# Density and lattice parameter a for a set of crystals of space group P2_1 that contain silicon

For 20 crystals of space group P2_1 that contain silicon, the table gives density and lattice parameter a. The values come from PBE calculations that I run in GPAW 26.7.0. The mean atomic mass is taken from the formula, not from the calculations.

| crystal | mean atomic mass (u) | density (g/cm³) | a (Å) |
|---|---|---|---|
| Ir2SiGe | 121.3 | 14.2 | 4.8458 |
| PdPtSiGe | 100.6 | 10.4 | 5.7653 |
| CoIrSiGe | 88.0 | 11.2 | 4.7087 |
| MnPtSiGe | 87.7 | 10.1 | 4.7121 |
| FePtSi2 | 76.8 | 10.0 | 4.6201 |
| Si3Ge3Sn2 | 67.4 | 4.4 | 6.8210 |
| NiRuSiGe | 65.1 | 8.3 | 4.6845 |
| ZrTiSiGe | 60.0 | 5.9 | 6.8280 |
| CoPdSi2 | 55.4 | 7.3 | 4.6491 |
| Co2SiGe | 54.6 | 7.8 | 4.5353 |
| FePdSi2 | 54.6 | 7.2 | 4.6489 |
| NiRuSi2 | 54.0 | 7.3 | 4.6095 |
| FeCoSiGe | 53.9 | 7.5 | 4.5542 |
| FeNiSiGe | 53.8 | 7.5 | 4.5492 |
| ScVSiGe | 49.2 | 5.1 | 6.8197 |
| FeNiSi2 | 42.7 | 6.3 | 4.4642 |
| SiGeS4 | 38.2 | 2.5 | 5.8086 |
| SiGeN2O | 28.9 | 3.6 | 5.4265 |
| TiSiO4 | 23.3 | 2.0 | 5.6763 |
| SiCO4 | 17.3 | 2.6 | 4.4252 |

The density is highest for Ir2SiGe, at 14.2 g/cm³, and lowest for TiSiO4, at 2.0 g/cm³. On the whole, the density rises with the mean atomic mass: where the mean atomic mass is higher, the density tends to be higher too.

Si3Ge3Sn2 and FeNiSiGe go against this: Si3Ge3Sn2 has the higher mean atomic mass (67.4 u against 53.8 u), yet its density is lower, 4.4 g/cm³ against 7.5 g/cm³. Even with its heavier atoms, Si3Ge3Sn2 has the lower density. Each atom takes up 25.217 Å³, compared with 11.962 Å³ in FeNiSiGe, and that settles it. With one element going down a group (FeNiSi2 6.3 g/cm³, FePdSi2 7.2 g/cm³, FePtSi2 10.0 g/cm³), the density rises step by step. The crystals that contain oxygen (3 of them) have a mean density of 2.7 g/cm³, the others one of 7.8 g/cm³.